Crystals that contain tellurium and their density, band gap and mean nearest-neighbour distance

For 11 crystals that contain tellurium we ran r2SCAN+D3(BJ) calculations in VASP. The table shows the resulting density, band gap and mean nearest-neighbour distance. We list the mean atomic mass for reference. It is obtained from the formula alone.

```
crystal	structure	density (g/cm³)	mean atomic mass (u)	band gap (eV)	mean nearest-neighbour distance (Å)
K3NaTe2O6	P-3	3.837	41.0	3.9	2.135
TeO2	rutile	6.177	53.2	0.0	2.147
Mg6TeSe5	P31m	3.444	55.7	3.3	2.573
Si2Te3S	P1	3.948	78.5	1.0	2.334
Nb3WTeSe7	P3m1	7.084	95.2	0.0	2.596
MgCdTe2	R3m	4.802	98.0	1.9	2.791
Zr2Hf3Te5S5	P3m1	6.357	101.1	0.0	2.682
Cu2HgSiTe4	I-42m	6.538	108.3	0.3	2.582
PtTeS	R3m	9.067	118.2	0.0	2.582
Bi2Te2O	C2/m	8.273	137.8	0.7	2.815
HgTe	zinc blende	7.805	164.1	0.0	2.830
```

If you compare pairs of crystals, the one with the higher mean atomic mass mostly also has the larger mean nearest-neighbour distance. Not every pair follows this. For PtTeS the mean atomic mass is 118.2 u and the mean nearest-neighbour distance is 2.582 Å. For MgCdTe2 they are 98.0 u and 2.791 Å. So the higher mean atomic mass here comes with the smaller mean nearest-neighbour distance. The mean nearest-neighbour distance ranges from 2.135 Å for K3NaTe2O6 up to 2.830 Å for HgTe.